### Crystals that contain nickel: calculated mean nearest-neighbour distance and density

We calculated the mean nearest-neighbour distance and density of 16 crystals that contain nickel with SCAN, using VASP 6.6.1, and the results are collected in the table. Unlike the other columns, the mean atomic mass needs no calculation beyond the chemical formula.

| crystal | structure | mean atomic mass (u) | mean nearest-neighbour distance (Å) | density (g/cm³) |
|---|---|---|---|---|
| Ti2NiPtSi2 | Pmn2_1 | 68 | 2.4207 | 8.2 |
| Ga3Ni2 | P-3m1 | 65 | 2.4069 | 8.1 |
| Zr2Ni | I4/mcm | 80 | 2.6979 | 7.4 |
| ZrGaNi2 | Heusler | 70 | 2.6144 | 8.4 |
| NiC | Cmcm | 35 | 1.6840 | 7.3 |
| ScNi2Sn | Heusler | 70 | 2.6778 | 7.9 |
| TaNi | P4/nmm | 120 | 2.5533 | 14.2 |
| CaNiH3 | cubic perovskite | 20 | 1.8924 | 4.0 |
| NiSi | P2_13 | 43 | 2.3438 | 6.5 |
| Ni2PtSi6 | P-3m1 | 53 | 2.3331 | 6.4 |
| Al2NiPt | P2_1 | 77 | 2.4446 | 9.8 |
| Ni3Si | Cu3Au type | 51 | 2.4390 | 8.3 |
| NiSi2 | fluorite | 38 | 2.3283 | 4.9 |
| MgNi2Sn | Heusler | 65 | 2.6303 | 7.7 |
| Al2NiRh | Heusler | 54 | 2.5237 | 7.2 |
| CaNi2Si2 | I4/mmm | 43 | 2.4353 | 4.7 |

- The density spans from 4.0 g/cm³ for CaNiH3 up to 14.2 g/cm³ for TaNi.
- There is a tendency here: where the density is higher, the mean atomic mass is mostly higher as well.
- One exception is Ni3Si compared with Zr2Ni. Although the density of Ni3Si is higher, at 8.3 g/cm³ against 7.4 g/cm³, its mean atomic mass of 51 u is lower than the 80 u of Zr2Ni.
- The density of Zr2Ni is below that of Ni3Si even though its atoms are heavier on average. This is explained entirely by the volume per atom, which is 18.1 Å³ for Zr2Ni and 10.3 Å³ for Ni3Si, since density is mean atomic mass over that volume.
- Compare Zr2Ni with NiC. The density is almost equal (7.4 g/cm³ against 7.3 g/cm³), while the mean atomic mass is 80 u for the one and 35 u for the other.